Elastic constant C44 and transverse speed of sound of crystals of the Cu3Au type

For 9 crystals of the Cu3Au type, elastic constant C44 and transverse speed of sound were calculated with PBE, using the unnamed code. The table gives the results.

```
crystal  C44 (GPa)  transverse speed of sound (km/s)
TaCo3          177                             3.378
TaRh3          189                             3.330
LuAl3           65                             3.317
TaIr3          254                             3.180
NbZn3           90                             3.042
TiPd3          111                             2.945
Mg3In           19                             2.332
MgPd3           62                             2.074
ScIn3           21                             1.766
```

- Sorting by elastic constant C44 brings out a trend. A higher elastic constant C44 generally means a higher transverse speed of sound.
- The tendency does not always hold. For TaIr3, the elastic constant C44 is higher than for TaCo3 (254 GPa against 177 GPa), and still its transverse speed of sound is lower (3.180 km/s against 3.378 km/s).
- The same break shows for TiPd3 against LuAl3. With the higher elastic constant C44, 111 GPa against 65 GPa, TiPd3 still has a transverse speed of sound that is lower, 2.945 km/s against 3.317 km/s.
- Only one element changes in the series TaCo3 3.378 km/s, TaRh3 3.330 km/s, TaIr3 3.180 km/s. The transverse speed of sound falls at every step down the group.